The table below gives the lattice parameters a of 10 crystals of space group P2_13 that contain germanium, as calculated with MACE-MPA-0 in MACE. No calculation was needed for the mean atomic mass, since it follows from the formula.

| crystal | mean atomic mass (u) | a (Å) |
|---|---|---|
| CrGe | 62 | 4.7926 |
| MnGe | 64 | 4.7555 |
| FeGe | 64 | 4.6729 |
| NiGe | 66 | 4.6999 |
| CoGe | 66 | 4.6282 |
| MoGe | 84 | 5.0032 |
| RuGe | 87 | 4.8914 |
| RhGe | 88 | 4.9373 |
| PdGe | 90 | 5.0407 |
| PtGe | 134 | 5.1008 |

The lattice parameter a and the mean atomic mass broadly rise together: the crystals with a larger lattice parameter a mostly have a higher mean atomic mass. Against this tendency, CrGe has a larger lattice parameter a than CoGe (4.7926 Å against 4.6282 Å) and still a lower mean atomic mass (62 u against 66 u). When one element is exchanged for heavier members of the same group, as in NiGe 4.6999 Å, PdGe 5.0407 Å, PtGe 5.1008 Å, the lattice parameter a rises at each step.